### Calculated Fermi velocity, mean nearest-neighbour distance and density of crystals of space group P4/mmm that contain ruthenium

The table lists the Fermi velocity, mean nearest-neighbour distance and density of 6 crystals of space group P4/mmm that contain ruthenium. All values were calculated with revPBE in SIESTA 5.4.2.

```
crystal,mean Fermi velocity (×10⁵ m/s),mean nearest-neighbour distance (Å),density (g/cm³)
TaNbRu2,3.90,2.74,12.122
IrRu,6.58,2.72,17.103
TiNbRu2,3.30,2.70,9.174
ZnNiRu2,2.87,2.62,10.118
Al2Ru,8.19,2.56,4.965
CuRu2,3.60,2.51,9.249
```

Of all entries, Al2Ru shows the highest Fermi velocity (8.19 ×10⁵ m/s). The lowest Fermi velocity belongs to ZnNiRu2 (2.87 ×10⁵ m/s). These data show no clear trend of mean nearest-neighbour distance with Fermi velocity. revPBE usually gives volumes slightly larger than measured. Densities therefore come out slightly too low.